### Young's modulus, minimum optical phonon frequency and elastic constant C33 for a set of crystals that contain molybdenum

This table holds calculated Young's modulus, minimum optical phonon frequency and elastic constant C33 for 12 crystals that contain molybdenum. The method is PET-OMAD-S, the program UPET.

| crystal | structure | Young's modulus (GPa) | min. optical phonon at Γ (cm⁻¹) | C33 (GPa) |
|---|---|---|---|---|
| TaWMoAs3 | P-6m2 | 252.29 | 56.3 | 376.55 |
| Zr2MoN3 | P-3m1 | 217.48 | 144.1 | 407.34 |
| Ta2VMoC4 | R-3m | 412.98 | 82.5 | 461.57 |
| Ti2RuMo | P4/mmm | 152.52 | 145.8 | 300.17 |
| PdMoGe | P-62m | 203.43 | 116.4 | 278.42 |
| Nb2Mo | I4/mmm | 146.01 | 171.7 | 286.03 |
| MoSiC2 | P6_3mc | 202.86 | 64.8 | 436.29 |
| MoC | WC type | 522.49 | 579.9 | 760.87 |
| MoGe2 | I4/mmm | 303.08 | 187.1 | 364.87 |
| LiMoS2 | R-3m | 106.24 | 214.6 | 128.03 |
| Mo2BAs | P-6m2 | 345.60 | 202.5 | 494.53 |
| Nb2Mo | CdI2 type | 131.82 | 148.6 | 209.24 |

Of all entries, MoC has the highest Young's modulus (522.49 GPa) and LiMoS2 the lowest (106.24 GPa). In most cases, the crystals with the higher elastic constant C33 also have the higher Young's modulus. One exception is MoSiC2. Its elastic constant C33 is higher than that of MoGe2, 436.29 GPa against 364.87 GPa, but its Young's modulus is lower, 202.86 GPa against 303.08 GPa.